Computed formation energy, minimum direct gap and density for crystals that contain calcium

I calculated the formation energy, minimum direct gap and density of 11 crystals that contain calcium with PBEsol, running the unnamed code, and set out the values in the table below.

\begin{tabular}{lrrr}
\hline
crystal & formation energy (eV/atom) & minimum direct gap (eV) & density (g/cm³) \\
\hline
SrCaPt3O8 (R3m) & -1.425 & 0.94 & 7.900 \\
Ba2CaSn3O9 (P-3m1) & -2.252 & 1.34 & 6.603 \\
SrCaCd4As4 (C2/m) & -0.604 & 0.21 & 6.009 \\
CaLa2Se4 (I-42d) & -2.053 & 1.72 & 5.954 \\
BaCaTi2O6 (I-42m) & -3.197 & 2.03 & 5.167 \\
Ca3CdO4 (P4/mmm) & -2.563 & 2.16 & 4.612 \\
Ca2MgTeO6 (Fm-3m) & -2.296 & 2.90 & 4.610 \\
CaZr2PbS6 (Pmm2) & -1.334 & 0.77 & 4.139 \\
Cs2Ca2Br3Cl3 (Pmm2) & -2.234 & 4.64 & 3.451 \\
CaO2 (I4/mmm) & -1.968 & 3.02 & 3.361 \\
Ca2MgS3 (Cc) & -1.724 & 3.49 & 2.026 \\
\hline
\end{tabular}

The largest minimum direct gap in the table belongs to Cs2Ca2Br3Cl3 and the smallest to SrCaCd4As4. On the whole, crystals with a larger minimum direct gap have a lower density, although there are exceptions. Consider CaLa2Se4 and CaZr2PbS6. The minimum direct gap is 1.72 eV for CaLa2Se4 and 0.77 eV for CaZr2PbS6, so CaLa2Se4 has the larger minimum direct gap. Its density, however, is higher: 5.954 g/cm³, as against 4.139 g/cm³.